Listed are 6 films that contain lithium with their band gap, surface energy and mean nearest-neighbour distance, all calculated with vdW-DF-cx as implemented in SIESTA.

```
crystal,crystal structure,film,band gap (eV),surface energy (J/m²),mean nearest-neighbour distance (Å)
LiCl(11-20),wurtzite,7.9 Å,6.0,0.35,2.36
LiCrSeS(11-20),R3m,7.2 Å,0.0,1.09,2.39
LiAlF4(110),P-43m,11.7 Å,6.5,0.51,1.74
LiAgCl2(11-20),R3m,6.0 Å,3.0,0.28,2.41
Li2O(110),antifluorite,13.1 Å,3.6,1.20,2.00
Li2Sn5(100),P4/mbm,10.2 Å,0.0,0.69,3.01
```

In general, the mean nearest-neighbour distance is smaller where the band gap is larger. The tendency does not hold for LiCl(11-20) and Li2O(110). With a larger band gap (6.0 eV against 3.6 eV), LiCl(11-20) still has a larger mean nearest-neighbour distance (2.36 Å against 2.00 Å).